Listed below are the lattice parameter a and Fermi velocity of 6 crystals of space group P4/mmm that contain rhenium, as calculated in VASP 6.6.1 with PBE. It should be kept in mind that the mean atomic mass follows from the formula and is therefore not an outcome of the calculations.

<table>
<tr><th>crystal</th><th>a (Å)</th><th>mean atomic mass (u)</th><th>mean Fermi velocity (×10⁵ m/s)</th></tr>
<tr><td>GaAgRe2</td><td>3.040</td><td>137.5</td><td>4.4</td></tr>
<tr><td>AlAgRe2</td><td>2.953</td><td>126.8</td><td>4.1</td></tr>
<tr><td>InAgRe2</td><td>2.752</td><td>148.8</td><td>4.0</td></tr>
<tr><td>RhRe</td><td>2.693</td><td>144.6</td><td>5.0</td></tr>
<tr><td>ZnAgRe2</td><td>2.632</td><td>136.4</td><td>5.2</td></tr>
<tr><td>CuRe</td><td>2.582</td><td>124.9</td><td>5.4</td></tr>
</table>

- The lattice parameter a and the Fermi velocity tend to move in opposite directions: crystals with a larger lattice parameter a mostly show a lower Fermi velocity.
- Compared with InAgRe2, GaAgRe2 has the larger lattice parameter a (3.040 Å against 2.752 Å) and nevertheless the higher Fermi velocity (4.4 ×10⁵ m/s against 4.0 ×10⁵ m/s), contrary to the tendency.
- Of the crystals in the table, CuRe has the highest Fermi velocity (5.4 ×10⁵ m/s) and InAgRe2 the lowest (4.0 ×10⁵ m/s).
- The Fermi velocity does not vary monotonically along AlAgRe2 4.1 ×10⁵ m/s, GaAgRe2 4.4 ×10⁵ m/s, InAgRe2 4.0 ×10⁵ m/s, although only one element descends a group in this series.